The table collects calculated shear modulus, longitudinal speed of sound and minimum direct gap for 10 crystals of space group P4mm. The method was PBEsol, and the program VASP.

```
crystal     shear modulus (GPa)  longitudinal speed of sound (km/s)  minimum direct gap (eV)
Ca2ZrTiO6                 39.02                                6.33                    3.033
Ba2ZrTiO6                 93.87                                6.68                    2.405
CaNbNO2                   46.67                                6.07                    1.860
Ba2TiPbO6                 74.66                                5.55                    1.568
Rb2Ca2SbAs                10.74                                3.22                    1.478
MoTeO6                   109.80                                8.21                    1.354
K2Mg2SbP                  18.05                                4.29                    1.168
Rb2Mg2SbP                 16.38                                3.64                    1.117
K2Ag2TeSe                 13.40                                3.02                    0.505
NaLiCu2Se2                18.66                                3.50                    0.311
```

No crystal in the table exceeds MoTeO6 in longitudinal speed of sound, which reaches 8.21 km/s there, and none falls below K2Ag2TeSe, at 3.02 km/s. Crystals with a higher shear modulus mostly have a higher longitudinal speed of sound as well.

Compare Ba2TiPbO6 with Ca2ZrTiO6. The shear modulus of Ba2TiPbO6 is 74.66 GPa, that of Ca2ZrTiO6 39.02 GPa, and yet the longitudinal speed of sound of Ba2TiPbO6 (5.55 km/s) is lower than that of Ca2ZrTiO6 (6.33 km/s). If we separate the 5 crystals that contain oxygen from the rest, we find a mean longitudinal speed of sound of 6.57 km/s for them and of 3.53 km/s for the others.